The following table gathers 11 crystals that contain fluorine, together with their band gap and maximum atomic spin moment as calculated at the WC level in FLEUR. Before these calculations, all structures were relaxed with a different method, PBEsol. The column with the mean atomic mass is derived from the formula and does not come from the calculations.

| crystal | structure | band gap (eV) | mean atomic mass (u) | max. spin moment of an atom (μB) |
|---|---|---|---|---|
| CsMnF3 | cubic perovskite | 2.995 | 49.0 | 4.29 |
| RbMnF3 | cubic perovskite | 2.642 | 39.5 | 4.28 |
| NaMnF3 | cubic perovskite | 1.095 | 27.0 | 4.26 |
| LiMnF3 | cubic perovskite | 0.866 | 23.8 | 4.25 |
| NiF2 | rutile | 0.624 | 32.2 | 1.70 |
| KNiF3 | cubic perovskite | 0.534 | 31.0 | 1.72 |
| TiF2 | fluorite | 0.288 | 28.6 | 1.57 |
| KFeF3 | cubic perovskite | 0.000 | 30.4 | 3.56 |
| KCoF3 | cubic perovskite | 0.000 | 31.0 | 2.65 |
| NiHgF3 | cubic perovskite | 0.000 | 63.3 | 1.71 |
| CuSnF6 | R-3 | 0.000 | 37.0 | 0.00 |

- The maximum atomic spin moment is largest for CsMnF3, at 4.29 μB, and smallest for CuSnF6, at 0.00 μB.
- There is a general tendency in the table for the maximum atomic spin moment to increase as the band gap increases.
- Not every pair follows the trend. Compare NiF2 and KFeF3: the band gap is 0.624 eV for NiF2 and 0.000 eV for KFeF3, while the maximum atomic spin moment is 1.70 μB and 3.56 μB, so here the maximum atomic spin moment is smaller for the crystal whose band gap is larger.
- Grouping the crystals gives the following means for the maximum atomic spin moment: 4.27 μB for the 4 that contain manganese, and 1.84 μB for the remainder.